# Crystals of space group Amm2: volume per atom and density

For 11 crystals of space group Amm2, the volume per atom and density are given in the following table. The values were obtained from calculations with PBEsol in Quantum ESPRESSO. Unlike the other values, the mean atomic mass is not a calculated result. It is taken from the formula.

| crystal | volume per atom (Å³) | density (g/cm³) | mean atomic mass (u) |
|---|---|---|---|
| ScB3N4 | 8.015 | 3.46 | 17 |
| SrZrO3 | 14.165 | 5.32 | 45 |
| Sr2ZrSnO6 | 13.758 | 5.81 | 48 |
| TiNbAl2 | 16.067 | 5.03 | 49 |
| Ti2TaNbSi8 | 14.241 | 5.77 | 50 |
| ZrHf2NbO8 | 10.783 | 8.59 | 56 |
| AlIn3P4 | 24.000 | 4.28 | 62 |
| Sr2TaBiO6 | 16.557 | 6.63 | 66 |
| Ti3Ta3Si4 | 15.058 | 8.81 | 80 |
| Ta3B2C | 11.812 | 13.51 | 96 |
| Ta2SN | 13.720 | 12.34 | 102 |

- No clear relation between volume per atom and density can be seen in this table.
- The relation used here is simple: density is the mean atomic mass divided by the volume per atom. For a mass in u and a volume in Å³, the value in g/cm³ is found by multiplying by 1.6605.
- For AlIn3P4, the volume per atom is largest in the table, at 24.000 Å³. For ScB3N4, it is smallest, at 8.015 Å³.
- Clearly different values of density are obtained for Sr2ZrSnO6 (5.81 g/cm³) and Ta2SN (12.34 g/cm³), even though their volume per atom is nearly the same (13.758 Å³ and 13.720 Å³).